Crystals that contain zirconium: Poisson's ratio and shear modulus

The table below lists the Poisson's ratio and shear modulus of 7 crystals that contain zirconium. All values were calculated with PET-MAD-S 1.6 in UPET.

| crystal | structure | Poisson's ratio | shear modulus (GPa) |
|---|---|---|---|
| Zr2Zn | I4/mmm | 0.342 | 32.4 |
| ZrHf2NbN4 | Cmmm | 0.293 | 109.8 |
| Ba2ZrTiO6 | Fm-3m | 0.234 | 104.3 |
| ZrAg5 | P4/mmm | 0.350 | 30.1 |
| ZrV3C4 | R-3m | 0.212 | 169.2 |
| ZrTiPt2Si4 | Pm | 0.324 | 59.7 |
| Zr2HfAl2N5 | R-3m | 0.244 | 136.1 |

The highest shear modulus belongs to ZrV3C4 (169.2 GPa), and the lowest to ZrAg5 (30.1 GPa). There is a tendency here: a higher Poisson's ratio usually goes along with a lower shear modulus. Here is one case that does not fit: the Poisson's ratio is 0.293 for ZrHf2NbN4 and 0.234 for Ba2ZrTiO6, while the shear modulus is 109.8 GPa for ZrHf2NbN4 and 104.3 GPa for Ba2ZrTiO6, so ZrHf2NbN4 has the higher shear modulus of the two.